## Computed refractive index at 589 nm with excitons and exciton binding energy of crystals that contain chlorine

Calculations with G0W0+BSE, performed in VASP, yield the refractive index at 589 nm with excitons and exciton binding energy of the 6 crystals that contain chlorine listed below. The structures used here are those obtained earlier by relaxation with PBEsol. Mean atomic masses are included for reference. They are fixed by the formula and are not calculated quantities.

| crystal | structure | refractive index at 589 nm, with excitons | binding energy of the lowest direct exciton (eV) | mean atomic mass (u) |
|---|---|---|---|---|
| Na2ScH4ClO4 | P4/nmm | 1.63 | 1.6 | 16.20 |
| Na2InH4ClO4 | P4/nmm | 1.64 | 1.4 | 22.02 |
| Na2GaH4ClO4 | P4/nmm | 1.60 | 1.3 | 18.27 |
| Na2AlH4ClO4 | P4/nmm | 1.56 | 1.2 | 14.70 |
| Na2BH4ClO4 | P4/nmm | 1.57 | 1.2 | 13.36 |
| Cs2AgBiCl6 | Fm-3m | 2.11 | 0.6 | 79.54 |

- The refractive index at 589 nm with excitons ranges from 1.56 for Na2AlH4ClO4 to 2.11 for Cs2AgBiCl6.
- The refractive index at 589 nm with excitons and the mean atomic mass tend to rise together across the table.
- A counterexample is provided by Na2ScH4ClO4 and Na2GaH4ClO4. The refractive index at 589 nm with excitons is 1.63 for Na2ScH4ClO4 and 1.60 for Na2GaH4ClO4, so that of Na2ScH4ClO4 is higher. The mean atomic mass is 16.20 u for Na2ScH4ClO4 and 18.27 u for Na2GaH4ClO4, so that of Na2ScH4ClO4 is lower.